**Overview of band gap and effective electron mass in crystals that contain sulfur**

The values of band gap and effective electron mass shown here for 6 crystals that contain sulfur come from PBE calculations carried out in GPAW 26.7.0. The crystal structures were relaxed beforehand with PBEsol. No calculation is needed for the mean atomic mass, which is fixed by the chemical formula.

```
crystal     structure  band gap (eV)  electron mass (mₑ)  mean atomic mass (u)
AlCd2AgS4      Pmn2_1          1.496                0.18                  61.0
Mg6TeSeS4          P3          2.756                0.25                  40.1
HfAg4Se2S2    P-42_1m          1.020                0.27                  92.4
ZnBeS2          P-4m2          3.197                0.38                  34.6
SiPbS4            I-4          0.859                0.60                  60.6
Si2GeS6            C2          1.765                0.63                  35.7
```

In this set, SiPbS4 has the smallest band gap, at 0.859 eV, and ZnBeS2 the largest band gap, at 3.197 eV. Crystals with a higher mean atomic mass mostly show a smaller band gap, with some exceptions. Comparing AlCd2AgS4 and SiPbS4 shows an exception. The mean atomic mass is higher for AlCd2AgS4 (61.0 u) than for SiPbS4 (60.6 u). The band gap, however, is larger for AlCd2AgS4 (1.496 eV) than for SiPbS4 (0.859 eV).